Crystals of space group F-43m that contain copper: calculated elastic constant C12, minimum optical phonon frequency, elastic constant C11 and density

This table gives elastic constant C12, minimum optical phonon frequency, elastic constant C11 and density for 9 crystals of space group F-43m that contain copper. The values are not measured. They were calculated with PET-MAD-S 1.6, using UPET 0.3.1.

```
crystal   C12 (GPa)  min. optical phonon at Γ (cm⁻¹)  C11 (GPa)  density (g/cm³)
AlCu2Ag       123.6                              135        129            8.007
AlCuAgPd      130.5                              133        135            8.870
TiCu4Ru       106.9                              109        299            8.973
InCu2Au       113.1                               91        103           11.698
TiCu4Pt       111.2                               86        255           10.852
Cu2AgSn       107.1                               83         96            9.281
CuAgPdSb      103.4                               73         77            9.832
Cu2AgPb        95.5                               71         81           10.843
LiIn2Cu        61.5                               30         42            6.793
```

Of all crystals in the table, AlCuAgPd has the highest elastic constant C12 and LiIn2Cu the lowest. In general, the elastic constant C12 is higher where the minimum optical phonon frequency is higher, although there are exceptions. The tendency does not hold for TiCu4Ru and TiCu4Pt. For TiCu4Ru, the minimum optical phonon frequency is 109 cm⁻¹ and the elastic constant C12 is 106.9 GPa. For TiCu4Pt, they are 86 cm⁻¹ and 111.2 GPa. So TiCu4Ru has the higher minimum optical phonon frequency but the lower elastic constant C12.